**The band gap and effective hole mass of crystals that contain chlorine**

This table covers 10 crystals that contain chlorine. Its columns show the band gap and effective hole mass. Each value is the result of a calculation with LAK, done in VASP. The crystal structures were relaxed beforehand with a different method, r2SCAN.

| crystal | band gap (eV) | hole mass (mₑ) |
|---|---|---|
| MgZn3Cl8 (P1) | 5.1 | 1.445 |
| ZnCl2 (Pna2_1) | 4.9 | 1.396 |
| K3I2Cl (P-3m1) | 4.3 | 1.242 |
| K2YAuCl6 (Fm-3m) | 2.8 | 0.942 |
| K2ScAuCl6 (Fm-3m) | 2.5 | 0.899 |
| SrAgSCl (P4/nmm) | 2.0 | 1.149 |
| Cd2AgCCl (P4/mmm) | 1.2 | 0.489 |
| Cd4CCl4 (I4/mmm) | 1.2 | 1.611 |
| Ba2TlPCl2 (P-6m2) | 0.7 | 3.882 |
| K2AuSbCl6 (Fm-3m) | 0.6 | 0.302 |

At the top for band gap stands MgZn3Cl8, with 5.1 eV. At the bottom stands K2AuSbCl6, with 0.6 eV. The band gap and the effective hole mass show no clear link in this table.